## Calculated elastic constant C12, elastic constant C13 and density of states near the Fermi level for crystals that contain hafnium

For 9 crystals that contain hafnium, the table gives the elastic constant C12, elastic constant C13 and density of states near the Fermi level as calculated with PBE. The calculations were run in the unnamed plane-wave code.

| crystal | C12 (GPa) | C13 (GPa) | DOS within 0.2 eV of the Fermi level (states/eV per atom) |
|---|---|---|---|
| BaHfFe2O6 (P4/mmm) | 169.5 | 82.5 | 0.588 |
| HfAlCu2 (P4mm) | 115.3 | 105.7 | 0.512 |
| HfWSi2 (P-6m2) | 86.0 | 156.7 | 0.458 |
| HfSi2 (P6_422) | 61.1 | 46.4 | 0.358 |
| ZrHfCrN3 (I4mm) | 151.5 | 118.0 | 0.338 |
| HfNbAlC (P-3m1) | 74.0 | 86.9 | 0.319 |
| HfTiSbP (P6_3mc) | 73.4 | 88.6 | 0.284 |
| Hf2SiC (P4/mmm) | 126.6 | 56.2 | 0.162 |
| ZrHfC2 (P4/mmm) | 130.5 | 104.0 | 0.141 |

Of all the crystals here, BaHfFe2O6 has the highest density of states near the Fermi level (0.588 states/eV per atom), while ZrHfC2 has the lowest (0.141 states/eV per atom). I don't see a clear connection between the elastic constant C13 and the density of states near the Fermi level in these results.